### Calculated change in volume per atom, density of states near the Fermi level and distance to the site's neighbours of arsenic-doped crystals

We start with 15 arsenic-doped crystals. Their change in volume per atom, density of states near the Fermi level and distance to the site's neighbours were calculated with PBEsol in the unnamed plane-wave code, and the table shows the results.

| crystal | crystal structure | defect | change in volume (%) | DOS within 0.4 eV of the Fermi level (states/eV per atom) | mean distance to neighbours (Å) |
|---|---|---|---|---|---|
| Co | hcp | As-doped, cell of 36 atoms | 0.516 | 1.0 | 2.49 |
| Sr2Ni2SiGe | Pmm2 | As-doped, cell of 24 atoms | -0.449 | 0.8 | 2.36 |
| BaMn2P2 | I4/mmm | As-doped, cell of 25 atoms | 0.907 | 0.7 | 2.35 |
| Hf3Si2 | P4/mbm | As-doped, cell of 30 atoms | 0.257 | 0.6 | 2.74 |
| MnCuSb | half-Heusler | As-doped, cell of 24 atoms | -1.511 | 0.5 | 2.49 |
| HfTiNbN3 | Imm2 | As-doped, cell of 30 atoms | 4.684 | 0.4 | 2.44 |
| YSi3 | I4/mmm | As-doped, cell of 32 atoms | 0.761 | 0.4 | 2.68 |
| HfTi3Si8 | C222 | As-doped, cell of 36 atoms | 0.378 | 0.3 | 2.71 |
| AlCo2Si2 | P-3m1 | As-doped, cell of 45 atoms | 0.563 | 0.3 | 2.58 |
| Pt2Si3 | P6_3/mmc | As-doped, cell of 40 atoms | 0.700 | 0.3 | 2.68 |
| Ag5HgSn2 | Pm | As-doped, cell of 32 atoms | -0.741 | 0.3 | 2.97 |
| BeCu2GeSe4 | I-42m | As-doped, cell of 32 atoms | -0.254 | 0.2 | 2.32 |
| Pd2Si | P-62m | As-doped, cell of 27 atoms | 0.929 | 0.2 | 2.63 |
| Si2Ge7Sn | R3m | As-doped, cell of 30 atoms | 0.594 | 0.2 | 2.52 |
| CsTe2O6 | R-3m | As-doped, cell of 36 atoms | -3.624 | 0.1 | 1.89 |

At one end of the range is As-doped Ag5HgSn2, whose distance to the site's neighbours is largest in the table at 2.97 Å, and at the other end is As-doped CsTe2O6, whose distance to the site's neighbours is smallest, at 1.89 Å. If you compare the change in volume per atom with the distance to the site's neighbours crystal by crystal, no clear trend appears.